### Calculated Young's modulus and minimum direct gap of crystals that contain aluminium

For 19 crystals that contain aluminium, the table gives the Young's modulus and minimum direct gap as calculated with r2SCAN in the unnamed plane-wave code.

| crystal | structure | Young's modulus (GPa) | minimum direct gap (eV) |
|---|---|---|---|
| AlGaInSb3 | P6_3mc | 70.8 | 0.147 |
| Al2GaInSb4 | Pmm2 | 75.7 | 0.917 |
| Al4SbAs2P | P3m1 | 103.9 | 0.985 |
| AlBP2 | P-4m2 | 199.6 | 1.042 |
| Al2In2As3P | Pm | 95.5 | 1.285 |
| AlIn3N4 | R-3m | 289.9 | 1.331 |
| Al3CuP2S2 | P-4m2 | 112.1 | 1.520 |
| AlGaInN3 | Cm | 241.5 | 1.677 |
| AlCuC2O6 | R-3 | 78.5 | 1.828 |
| Al2GaAs2P | P3m1 | 120.1 | 1.873 |
| Al3As2P | Imm2 | 118.3 | 1.951 |
| Sc3AlN4 | Pm | 187.6 | 2.023 |
| AlGaCu2O4 | R-3m | 200.8 | 2.647 |
| Ga3AlN4 | Pm | 296.6 | 2.886 |
| AlInO3 | R32 | 251.5 | 3.546 |
| ZnAlGaO4 | Imma | 253.5 | 3.980 |
| ScAl3N4 | P-43m | 230.6 | 4.205 |
| Al3InO6 | R-3 | 287.9 | 4.699 |
| LuYAl2O6 | Imm2 | 280.2 | 5.134 |

The minimum direct gap ranges from 0.147 eV for AlGaInSb3 to 5.134 eV for LuYAl2O6. Crystals with a higher Young's modulus tend to have a larger minimum direct gap as well, though not without exception.

AlIn3N4 and AlGaCu2O4 go against this tendency: AlIn3N4 has the higher Young's modulus of the two (289.9 GPa against 200.8 GPa), yet its minimum direct gap, 1.331 eV, is smaller than that of AlGaCu2O4, 2.647 eV. The comparison of AlBP2 with AlCuC2O6 gives one more exception. The Young's modulus is higher for AlBP2 (199.6 GPa) than for AlCuC2O6 (78.5 GPa), whereas AlBP2's minimum direct gap of 1.042 eV is smaller than the 1.828 eV found for AlCuC2O6. Averaged over the 6 crystals that contain oxygen, the minimum direct gap is 3.639 eV. Over the remaining crystals it is 1.680 eV.